### Table of density and volume per atom for crystals that contain copper

The table lists the density and volume per atom of 8 crystals that contain copper, calculated with r2SCAN+D4 in VASP. The mean atomic mass is not a result of the calculations. It follows directly from the formula.

| crystal | structure | mean atomic mass (u) | density (g/cm³) | volume per atom (Å³) |
|---|---|---|---|---|
| Cu2O | Pn-3m | 47.70 | 6.218 | 12.74 |
| CuI | zinc blende | 95.22 | 5.884 | 26.87 |
| Cu2ICl | P4mm | 72.36 | 5.358 | 22.43 |
| MgCuO2 | P-6m2 | 29.96 | 4.642 | 10.72 |
| Al2Cu | antifluorite | 39.17 | 4.189 | 15.53 |
| Al3Cu | P4/mmm | 36.12 | 4.165 | 14.40 |
| Al3Cu | Cu3Au type | 36.12 | 4.143 | 14.48 |
| BaAlCuH6 | F-43m | 25.99 | 3.738 | 11.54 |

At the top of the range of volume per atom is CuI with 26.87 Å³. At the bottom is MgCuO2 with 10.72 Å³. A higher mean atomic mass mostly goes with a larger volume per atom in this table. Compare Cu2O with Al3Cu (Cu3Au type). The mean atomic mass of Cu2O is higher (47.70 u against 36.12 u), while its volume per atom is smaller (12.74 Å³ against 14.48 Å³).